Here we gather the calculated maximum gap near the Fermi level, maximum shift of a host atom and outward shift of the neighbours of 10 point defects in crystals that contain tellurium. Every value was obtained with r2SCAN using the unnamed code.

| crystal | crystal structure | defect | max. gap near the Fermi level (eV) | max. shift of a host atom (Å) | mean outward shift of neighbours (Å) |
|---|---|---|---|---|---|
| SnPbTeS | R3m | S vacancy, cell of 27 atoms | 0.296 | 0.090 | -0.060 |
| Cd3Hg3Te5S | Cm | Te vacancy (site 3 of 5), cell of 35 atoms | 0.654 | 1.830 | -0.188 |
| MgZnTe2 | R3m | Te-on-Zn antisite (site 2 of 2), cell of 32 atoms | 0.719 | 0.371 | 0.283 |
| CoMoTeO6 | – | Mo vacancy, sheet, cell of 35 atoms | 1.217 | 1.853 | -0.093 |
| Cd2TeSe | P-4m2 | Te vacancy, cell of 31 atoms | 1.272 | 0.852 | -0.140 |
| Zn2CdTe3 | P3m1 | Cd-on-Zn antisite (site 1 of 2), cell of 24 atoms | 1.375 | 0.183 | 0.130 |
| Mg3Cd3Te2S4 | Pm | Te vacancy (site 1 of 2), cell of 47 atoms | 1.635 | 0.773 | -0.276 |
| SiTe2 | – | Te vacancy (site 2 of 2), sheet, cell of 23 atoms | 1.697 | 0.658 | -0.030 |
| Zn4Te2SeS | Cm | Te-on-S antisite, cell of 32 atoms | 1.720 | 0.237 | 0.225 |
| Zn5TeSe3S | Imm2 | Se vacancy (site 2 of 3), cell of 29 atoms | 1.804 | 0.757 | -0.139 |

Of all the crystals in the table, the Te-on-Zn antisite in MgZnTe2 has the largest outward shift of the neighbours, at 0.283 Å, whereas the Te vacancy in Mg3Cd3Te2S4 has the smallest outward shift of the neighbours, at -0.276 Å. On the whole, the outward shift of the neighbours and the maximum shift of a host atom move in opposite directions: where the outward shift of the neighbours is larger, the maximum shift of a host atom is mostly smaller, with some exceptions. A counterexample is provided by the Te-on-Zn antisite in MgZnTe2, whose outward shift of the neighbours of 0.283 Å is larger than the -0.060 Å of the S vacancy in SnPbTeS, while its maximum shift of a host atom (0.371 Å) is nevertheless larger than the 0.090 Å of the S vacancy in SnPbTeS. Among the crystals in the table, 4 contain zinc. Their mean outward shift of the neighbours is 0.125 Å, whereas the mean for the others is -0.131 Å.